The table below collects the mean nearest-neighbour distance, degree of spin polarisation near the Fermi level and density for 11 crystals that contain nickel. Every value comes from a PBEsol calculation carried out in VASP 6.6.1.

\begin{tabular}{lrrr}
\hline
crystal & mean nearest-neighbour distance (Å) & degree of spin polarisation (\%) & density (g/cm³) \\
\hline
LaNiO3 (R-3c) & 2.022 & 23.7 & 7.450 \\
FeCo2NiB4 (Amm2) & 1.946 & 4.4 & 7.466 \\
VNi2Pd3SiGe2 (Pm) & 2.392 & 17.9 & 9.010 \\
MnCo4Ni3 (P-4m2) & 2.433 & 30.5 & 9.135 \\
NiPd (P6/mmm) & 2.469 & 55.8 & 9.530 \\
Co4NiCu2Ru (P2/m) & 2.477 & 50.5 & 9.776 \\
MnNi2Hg (Heusler) & 2.586 & 39.9 & 11.622 \\
FeNi4Pd2Pt (P4mm) & 2.504 & 52.0 & 11.829 \\
Co2Ni2Pt (R3m) & 2.458 & 72.4 & 12.297 \\
Ni2PdPt (Pmm2) & 2.556 & 67.1 & 13.661 \\
FeNiPt (Imm2) & 2.556 & 37.7 & 13.809 \\
\hline
\end{tabular}

The degree of spin polarisation near the Fermi level ranges from 4.4 % for FeCo2NiB4 up to 72.4 % for Co2Ni2Pt. The densities and degrees of spin polarisation near the Fermi level in the table broadly rise together, so that a crystal with a higher density usually also has a higher degree of spin polarisation near the Fermi level. Set against NiPd, FeNiPt breaks the pattern: with 13.809 g/cm³ its density is higher than the 9.530 g/cm³ of NiPd, but with 37.7 % its degree of spin polarisation near the Fermi level is lower than the 55.8 % of NiPd.